**Crystals of two elements: density, volume per atom and maximum atomic spin moment**

We calculated the density, volume per atom and maximum atomic spin moment of 6 crystals of two elements with LDA, using VASP 6.6.1, and collected the results in the table below. Unlike the other columns, the mean atomic mass needs no calculation. The formula gives it.

```
crystal,structure,mean atomic mass (u),density (g/cm³),volume per atom (Å³),max. spin moment of an atom (μB)
Cr3Te,Fm-3m,71,9.1,12.9,1.375
Co3Rh,P2_1/m,70,10.6,10.9,1.509
Co3Pd,Pmm2,71,10.5,11.2,1.658
LiFe3,Cu3Au type,44,7.2,10.1,1.731
Mn2As,P4/nmm,62,8.4,12.2,1.953
FeIr,R-3m,124,16.6,12.4,2.048
```

By volume per atom, Cr3Te comes out on top with 12.9 Å³ and LiFe3 at the bottom with 10.1 Å³. On the whole, the volume per atom and the mean atomic mass rise together, though not in every case. Cr3Te and FeIr are an exception. Cr3Te has a larger volume per atom than FeIr (12.9 Å³ and 12.4 Å³), but a lower mean atomic mass (71 u and 124 u).